## Density and mean nearest-neighbour distance for a set of crystals that contain zirconium

The table below gives the density and mean nearest-neighbour distance of 19 crystals that contain zirconium, calculated with HSE06 in the unnamed plane-wave code. The mean atomic mass follows from the formula alone and was not calculated.

```
crystal      structure  mean atomic mass (u)  density (g/cm³)  mean nearest-neighbour distance (Å)
Zr3Sn            Pm-3n                    98             7.32                                 2.90
Zr4Ti4Ag3Au       I4mm                    90             7.81                                 2.84
ZrHfAl4          F-43m                    63             6.01                                 2.79
Zr3Mo2            R-3m                    93             7.86                                 2.74
ZrGe2             Cmcm                    79             7.25                                 2.68
Zr2Ti2SiGe        P4mm                    63             5.82                                 2.62
ZrNi2Sn       P6_3/mmc                    82             8.64                                 2.60
ZrHf2AlN        Cmc2_1                    98             9.61                                 2.37
Ca3Zr2HfN6        C2/m                    47             5.96                                 2.30
Zr4CN3          I4/mmm                    52             7.17                                 2.28
Ba3Zr2HfO9       P-3m1                    61             6.92                                 2.26
Zr3NbN4          Pm-3m                    53             7.62                                 2.26
ZrNb3C4           Cmmm                    52             7.59                                 2.24
Ba3Zr2TiO9       P-3m1                    52             6.24                                 2.20
ZrO              P-62m                    54             7.01                                 2.17
ZrHfTi2N4         Pmm2                    53             8.30                                 2.17
Ba3ZrTi2O9       P-3m1                    50             6.21                                 2.16
MgZr2O5           Cmcm                    36             4.44                                 2.02
Zr2HfTiO8         Cmm2                    45             6.15                                 2.02
```

The mean nearest-neighbour distance and the mean atomic mass tend to rise together: crystals with a larger mean nearest-neighbour distance mostly show a higher mean atomic mass. An exception can be seen in Ca3Zr2HfN6, whose mean nearest-neighbour distance (2.30 Å) is larger than that of ZrO (2.17 Å), while its mean atomic mass (47 u) is lower than that of ZrO (54 u).